We ran r2SCAN calculations in the unnamed code for 12 crystals that contain nickel. The table shows the resulting densities of states near the Fermi level. We did not relax the structures again here. They had already been relaxed with PBEsol. The mean atomic mass is not a calculated result. It follows from the formula.

| crystal | structure | mean atomic mass (u) | DOS within 0.2 eV of the Fermi level (states/eV per atom) |
|---|---|---|---|
| Y2CoNiO6 | P-6m2 | 39.14 | 0.6 |
| Al4Ni3 | C2/m | 40.57 | 0.2 |
| CoNiRuSi6 | Imm2 | 43.02 | 0.3 |
| Fe3CoNi3 | Imm2 | 57.51 | 0.7 |
| FeCo2Ni3 | P4mm | 58.30 | 0.8 |
| Cd2Co3Ni3C2 | P-4m2 | 60.17 | 0.6 |
| Fe2Ni3Ru3 | Pmmm | 73.87 | 0.8 |
| NiRhAs | P4/nmm | 78.84 | 0.1 |
| Ni4BiAs3 | Imm2 | 83.56 | 0.4 |
| ZrInCdNi2 | Cmmm | 87.17 | 0.6 |
| CoNiPtRu | P4mm | 103.44 | 0.9 |
| Ni3Au3Sn2 | Pm | 125.55 | 0.5 |

The highest density of states near the Fermi level in the table belongs to CoNiPtRu, at 0.9 states/eV per atom. The lowest belongs to NiRhAs, at 0.1 states/eV per atom. Knowing the density of states near the Fermi level tells little about the mean atomic mass here.